For 11 crystals that contain oxygen, the maximum atomic spin moments were computed with r2SCAN. The program used was VASP 6.6.1. The table summarises the results. All structures had been relaxed beforehand, using PBE+U. Only the mean atomic mass is not a calculated quantity here, as it follows from the formula.

\begin{tabular}{lrrr}
\hline
crystal & structure & max. spin moment of an atom (μB) & mean atomic mass (u) \\
\hline
LiZn2Cr3O8 & R-3m & 2.44 & 30 \\
Mg3FeNi8O16 & R3m & 3.97 & 31 \\
SrMg3Ni2O6 & Cm & 1.61 & 31 \\
Na2FeSnO4 & Pmn2\_1 & 3.66 & 36 \\
Sr5Mn4CO13 & Pm & 3.73 & 38 \\
La4Mn3O10 & I4/mmm & 4.08 & 52 \\
Ba4NaCrO6 & Cmcm & 2.69 & 60 \\
Ba2TaVO6 & I4/mmm & 1.77 & 60 \\
Cs4Rb2Cr2O7 & P2\_1/c & 1.80 & 61 \\
Fe2Ag14O9 & P-3 & 3.90 & 71 \\
CrTl2O2F & P-3m1 & 2.97 & 85 \\
\hline
\end{tabular}

Of the crystals in the table, La4Mn3O10 has the largest maximum atomic spin moment, 4.08 μB, and SrMg3Ni2O6 has the smallest, 1.61 μB. The maximum atomic spin moment does not follow the mean atomic mass in any clear way here. Of the crystals in the table, 3 contain iron. Their mean maximum atomic spin moment is 3.84 μB, whereas the remaining crystals have a mean of 2.64 μB.